# Data brief: band gaps of crystals of space group C2/m

Using rSCAN in VASP, the band gaps were calculated for 7 crystals of space group C2/m, and the results are tabulated below. The crystal structures had been relaxed beforehand with PBE+D3(BJ). Unlike the other columns, the mean atomic mass comes from the formula alone.

| crystal | mean atomic mass (u) | band gap (eV) |
|---|---|---|
| Zr2Hf3S10 | 69 | 1.0 |
| InS | 73 | 1.1 |
| PtSnS4 | 74 | 0.7 |
| Sn2Se3S | 84 | 0.8 |
| InSe | 97 | 0.9 |
| InTe | 121 | 0.4 |
| Bi4Te4SeS | 146 | 0.3 |

As a tendency, a larger band gap goes with a lower mean atomic mass. InSe and PtSnS4 run against this: InSe has the larger band gap (0.9 eV against 0.7 eV), yet its mean atomic mass is higher, 97 u against 74 u.